**Distance to the site's neighbours and change in volume per atom of point defects in crystals that contain beryllium**

For each of 8 point defects in crystals that contain beryllium, the distance to the site's neighbours and change in volume per atom were calculated with PET-OMat-S+D3(BJ), using UPET, and are entered in the table.

| crystal | crystal structure | defect | mean distance to neighbours (Å) | change in volume (%) |
|---|---|---|---|---|
| Be3HgS4 | Cm | 16.7% Ga | 2.3678 | 4.218 |
| BeO | P4_2/mnm | Li-doped, cell of 32 atoms | 1.8290 | 2.115 |
| ZnBe3O4 | I-42m | Li-doped, +0.5% biaxial strain in the (001) plane, cell of 40 atoms | 1.8486 | 1.879 |
| BeS | zinc blende | 6.25% As | 2.1645 | 1.610 |
| BeCl2 | Ibam | Br-doped, cell of 30 atoms | 2.1834 | 1.270 |
| BeGeS3 | R3m | B-doped, cell of 35 atoms | 2.6200 | 0.865 |
| BeTe | wurtzite | 5.56% Bi | 2.4366 | 0.393 |
| BeI2 | Ibam | Cu-doped, cell of 30 atoms | 2.5908 | -0.708 |

The distance to the site's neighbours broadly runs against the change in volume per atom: a larger change in volume per atom usually comes with a smaller distance to the site's neighbours. The trend fails for Be3HgS4 with 16.7% Ga and Li-doped ZnBe3O4. Although the change in volume per atom of Be3HgS4 with 16.7% Ga is larger (4.218 %, against 1.879 %), its distance to the site's neighbours is larger, at 2.3678 Å against 1.8486 Å.